Table of maximum atomic spin moment and gap between filled and empty levels for point defects in crystals that contain oxygen

This table holds the maximum atomic spin moment and gap between filled and empty levels of 12 point defects in crystals that contain oxygen. The numbers come from RS-DDH calculations run in the unnamed plane-wave code. Before these calculations, the structures were relaxed with a different method, HSE06.

```
crystal     crystal structure                       defect  max. spin moment of an atom (μB)  gap between filled and empty levels (eV)
LiNbO3                    R3c   Cd-doped, cell of 40 atoms                              0.80                                       2.5
MgMoO4                   C2/m    P-doped, cell of 48 atoms                              0.42                                       2.9
YGaO3                  P6_3cm    P-doped, cell of 30 atoms                              0.30                                       2.3
BaNi2As2O8                R-3   Ge-doped, cell of 52 atoms                              1.75                                       1.1
Y2O3                     Ia-3    H-doped, cell of 40 atoms                              0.05                                       2.2
Y2Si2O7                P2_1/m    H-doped, cell of 44 atoms                              0.09                                       3.3
Sr2TiO4                I4/mmm    P-doped, cell of 35 atoms                              0.31                                       2.4
BaGeB2O6                  R-3    P-doped, cell of 40 atoms                              0.31                                       4.0
SrTiO3                 I4/mcm    C-doped, cell of 40 atoms                              1.07                                       2.5
InAgSe2O8                C2/m    F-doped, cell of 48 atoms                              0.48                                       2.9
SnO2                     Pbcn   Ag-doped, cell of 24 atoms                              0.36                                       2.1
Y2CN2O2              P6_3/mmc  C vacancy, cell of 41 atoms                              0.40                                       3.1
```

Of all crystals in the table, P-doped BaGeB2O6 has the largest gap between filled and empty levels (4.0 eV). Ge-doped BaNi2As2O8 has the smallest gap between filled and empty levels (1.1 eV). The maximum atomic spin moment does not tell you much about the gap between filled and empty levels here. We see no clear trend.